### Computed minimum direct gap and surface energy of films with (100) faces

Below are minimum direct gap and surface energy of 16 films with (100) faces, calculated with r2SCAN+D4 using the unnamed code.

```
crystal          crystal structure    film  minimum direct gap (eV)  surface energy (J/m²)
Al2BN3(100)                 Cmc2_1   8.9 Å                     3.21                   3.12
Zn2GaNO2(100)               Cmc2_1   4.8 Å                     2.05                   1.19
LaBiTeO2(100)                 I4mm   6.1 Å                     0.38                   1.07
ThSiO4(100)               I4_1/amd  10.7 Å                     5.12                   1.04
InAg2BS4(100)                  I-4  11.1 Å                     1.70                   0.83
Ga5AsP3N(100)                 Imm2   3.8 Å                     0.92                   0.77
CaH2(100)                     Pnma  14.8 Å                     3.91                   0.69
Ba2Sr2P2O(100)              I4/mmm   4.8 Å                     1.01                   0.65
Ba2Cu2O3(100)                 C2/m  19.4 Å                     2.26                   0.62
In2CuAsSe2(100)              I-4m2   8.4 Å                     0.34                   0.58
KAg2AsO4(100)                I-42m  14.7 Å                     0.90                   0.51
Ga2AgAsSe2(100)              I-4m2   4.0 Å                     0.39                   0.51
Ag2S3(100)                    Fdd2   9.0 Å                     1.03                   0.50
MgCdHg3S5(100)                Imm2   8.3 Å                     1.44                   0.44
ZnHgSe2(100)                Pna2_1  14.3 Å                     1.06                   0.35
KAuS(100)                     Cmcm   6.3 Å                     2.52                   0.28
```

In this table, minimum direct gap and surface energy show no clear relation. The highest surface energy in the table belongs to Al2BN3(100), at 3.12 J/m², and the lowest to KAuS(100), at 0.28 J/m².